Calculations with rev-vdW-DF2 in VASP supplied the distance to the site's neighbours and change in volume per atom of the 11 bromine-doped crystals shown in the table.

| crystal | crystal structure | defect | mean distance to neighbours (Å) | change in volume (%) |
|---|---|---|---|---|
| GeSb4Te7 | P-3m1 | Br-doped, cell of 36 atoms | 3.1864 | 0.19 |
| SnCl2 | Pnma | Br-doped, cell of 24 atoms | 3.0302 | 0.77 |
| GeSb2S4 | R3m | Br-doped, cell of 28 atoms | 2.9769 | 3.12 |
| Sc2Ge2S5 | P-3m1 | Br-doped, cell of 36 atoms | 2.9349 | 2.38 |
| ZrHfSe4 | P-3m1 | Br-doped, cell of 36 atoms | 2.8408 | 0.00 |
| WMoSe3S | P3m1 | Br-doped, cell of 36 atoms | 2.6496 | -0.29 |
| TaMoSe3S | P3m1 | Br-doped, cell of 24 atoms | 2.6307 | 0.30 |
| WMo3Te4S4 | P3m1 | Br-doped, cell of 36 atoms | 2.6261 | -0.82 |
| MoTe2 | P6_3/mmc | Br-doped, cell of 24 atoms | 2.6105 | -0.63 |
| CrTe2 | P-3m1 | Br-doped, cell of 27 atoms | 2.6060 | 0.18 |
| SiSe2 | Ibam | Br-doped, cell of 36 atoms | 2.5187 | -0.41 |

Br-doped GeSb4Te7 shows the largest distance to the site's neighbours in the table (3.1864 Å), while Br-doped SiSe2 shows the smallest distance to the site's neighbours (2.5187 Å). The distance to the site's neighbours and the change in volume per atom tend to rise together in this table. Take Br-doped GeSb4Te7 and Br-doped Sc2Ge2S5. The distance to the site's neighbours of Br-doped GeSb4Te7 is larger, 3.1864 Å against 2.9349 Å, but its change in volume per atom, 0.19 %, is smaller than that of Br-doped Sc2Ge2S5, 2.38 %. Averaged over the 3 crystals that contain germanium, the distance to the site's neighbours is 3.0327 Å, compared with 2.6891 Å for the remaining entries.